### A comparison of band gap and net spin moment per atom in crystals that contain vanadium

Calculations with HSEsol in VASP 6.6.1 provided the band gap and net spin moment per atom of 12 crystals that contain vanadium, which are presented in the following table. The crystal structures used in these calculations had previously been relaxed with r2SCAN. The mean atomic mass given in the table is not a calculated quantity. It follows directly from the chemical formula.

| crystal | band gap (eV) | net moment per atom (μB) | mean atomic mass (u) |
|---|---|---|---|
| VCuI2F (P2/m) | 1.4 | 0.600 | 77 |
| TiVPb2O6 (P4/mmm) | 0.0 | 0.100 | 61 |
| VCuBr2F (P2/m) | 2.0 | 0.600 | 59 |
| La3VO6 (P-62m) | 2.0 | 0.200 | 56 |
| VWO4 (Pnc2) | 0.0 | 0.496 | 50 |
| VInO3 (R3c) | 1.9 | 0.400 | 43 |
| ZrVN2 (P4/mmm) | 0.0 | 0.502 | 43 |
| VTeO4 (P2_1/c) | 2.4 | 0.167 | 40 |
| TiV2WO8 (P2) | 1.7 | 0.333 | 38 |
| Nb3VO8 (Cmmm) | 0.0 | 0.333 | 38 |
| V3MoO8 (C2/m) | 0.0 | 0.417 | 31 |
| VO2 (rutile) | 0.0 | 0.333 | 28 |

The 9 crystals that contain oxygen have a mean net spin moment per atom of 0.309 μB, compared with 0.567 μB for the remaining ones. No consistent tendency in the mean atomic mass can be read from the net spin moment per atom for this set of crystals.